Calculated volume per atom and density are tabulated for 10 crystals that contain antimony. Calculations were done with GFN1-xTB in tblite. No calculation was needed for the mean atomic mass, which follows directly from the formula.

```
crystal	mean atomic mass (u)	volume per atom (Å³)	density (g/cm³)
Al4SbAsP2 (Pm)	46	22.2	3.43
Al6SbAs2P3 (P3m1)	44	22.0	3.31
B6SbN5 (P-62m)	21	10.2	3.48
AlGa3SbAsP2 (Pmm2)	62	23.7	4.33
In8SbP7 (Cm)	79	27.4	4.76
Al8SbAsP6 (R3m)	37	22.0	2.83
Ga4SbAs3 (R3m)	78	25.3	5.13
Al2Ga2SbAs3 (C2)	67	23.9	4.70
Ga4SbAs4P (Cm)	73	24.5	4.96
Ga5InSbN5 (P3m1)	55	15.0	6.04
```

Ga5InSbN5 has the highest density in the table, at 6.04 g/cm³. Al8SbAsP6 has the lowest, at 2.83 g/cm³. Where the mean atomic mass is higher, the density is usually higher as well. Against this trend, the density of In8SbP7 (4.76 g/cm³) is lower than that of Ga5InSbN5 (6.04 g/cm³), even though the mean atomic mass of In8SbP7 (79 u) is higher than that of Ga5InSbN5 (55 u). The lower density of In8SbP7 despite its heavier atoms is due to the volume per atom, 27.4 Å³ against 15.0 Å³ for Ga5InSbN5. Since density is mean atomic mass over volume per atom, the extra volume accounts for the difference.

These calculations do not establish that every crystal listed can be made. Some of them exist only on paper.